**Crystals of space group Imma: calculated formation energy and lattice parameter a**

Calculated values only: formation energy and lattice parameter a of 10 crystals of space group Imma, obtained with VASP 6.6.1 at the PBE+U level.

| crystal | formation energy (eV/atom) | a (Å) |
|---|---|---|
| ZnGaCoO4 | -1.83 | 5.851 |
| LiTiCrO4 | -2.89 | 5.959 |
| MnFeGeO4 | -1.95 | 6.053 |
| Na2VNiO4 | -1.98 | 6.172 |
| Na2CoNiF7 | -2.56 | 7.352 |
| RbInNiF6 | -2.75 | 7.476 |
| K2AlNiF7 | -3.22 | 7.489 |
| BaNi2AgF7 | -2.63 | 7.605 |
| CsMnCdF6 | -2.80 | 7.729 |
| FeAg2As2O7 | -1.33 | 8.612 |

Plotted against each other, formation energy and lattice parameter a show no clear pattern for these crystals.